Here 17 films that contain silver are compared by their surface energy and minimum direct gap, each value calculated with r2SCAN as implemented in VASP 6.6.1.

\begin{tabular}{lrrrr}
\hline
crystal & crystal structure & film & surface energy (J/m²) & minimum direct gap (eV) \\
\hline
KAgBr2(10-10) & P-3m1 & 14.7 Å & 0.17 & 2.69 \\
AgHF2(11-20) & R-3m & 5.5 Å & 0.26 & 2.47 \\
AgReO4(001) & I4\_1/a & 5.7 Å & 0.27 & 2.39 \\
AgGaS2(110) & I-42d & 6.1 Å & 0.47 & 2.36 \\
AgPbAsS3(001) & P2\_1/c & 3.6 Å & 0.22 & 1.98 \\
Ag2S(010) & Cmcm & 13.9 Å & 0.26 & 1.68 \\
ZnInAgTe3(010) & Cm & 8.9 Å & 0.27 & 1.57 \\
InAgS2(010) & Pna2\_1 & 12.3 Å & 0.41 & 1.45 \\
Ag2HgGeSe4(100) & I-42m & 5.9 Å & 0.38 & 1.44 \\
BeAg2SnSe4(100) & I-4 & 8.8 Å & 0.66 & 1.18 \\
GaAgO2(11-20) & R-3m & 7.5 Å & 1.15 & 1.08 \\
GaInAg2Se4(100) & I-4 & 9.0 Å & 0.62 & 1.04 \\
SrAgAs(11-20) & P6\_3/mmc & 4.4 Å & 0.83 & 0.82 \\
Ag2HgSiTe4(100) & I-42m & 15.7 Å & 0.36 & 0.79 \\
CsAg3S2(100) & C2/m & 21.9 Å & 0.44 & 0.75 \\
AgSbSe(010) & Pnma & 4.3 Å & 0.31 & 0.52 \\
Ag2O3(110) & Fdd2 & 12.1 Å & 1.56 & 0.23 \\
\hline
\end{tabular}

Next, set minimum direct gap against surface energy. On the whole, the crystals with a larger minimum direct gap are those with a lower surface energy. Against the tendency, BeAg2SnSe4(100) combines a larger minimum direct gap than AgSbSe(010) (1.18 eV against 0.52 eV) with a surface energy that is higher (0.66 J/m² against 0.31 J/m²). Among the crystals, 3 contain oxygen. Their mean surface energy is 0.99 J/m², while that of the others is 0.40 J/m².